Sheets that contain zirconium and their calculated electron affinity, mean nearest-neighbour distance and ionisation energy

For 9 sheets that contain zirconium, the electron affinity, mean nearest-neighbour distance and ionisation energy given below were obtained from r2SCAN calculations performed in the unnamed plane-wave code.

```
crystal        electron affinity (eV)  mean nearest-neighbour distance (Å)  ionisation energy (eV)
ZrSnS4                          6.273                                 2.56                     6.9
ZrSnSe2S2                       6.202                                 2.62                     6.5
ZrPtSn2Se4S4                    5.378                                 2.53                     6.3
ZrTi2Se6                        5.377                                 2.58                     5.6
ZrSeS                           5.272                                 2.61                     6.2
Zr2SeS3                         5.253                                 2.59                     6.5
Zr2Hf2Te4SeS3                   5.035                                 2.67                     5.1
ZrHfTe2Se2                      4.994                                 2.75                     5.1
ZrTeSe                          4.896                                 2.77                     5.1
```

The data show a tendency for the electron affinity to be smaller in crystals whose mean nearest-neighbour distance is larger. ZrSnSe2S2 and ZrTi2Se6 run counter to this trend. The mean nearest-neighbour distance is 2.62 Å for ZrSnSe2S2 and 2.58 Å for ZrTi2Se6, whereas the electron affinity is 6.202 eV and 5.377 eV, so that the electron affinity of ZrSnSe2S2 is larger despite its larger mean nearest-neighbour distance. The smallest mean nearest-neighbour distance in the table is that of ZrPtSn2Se4S4 (2.53 Å), and the largest mean nearest-neighbour distance is that of ZrTeSe (2.77 Å).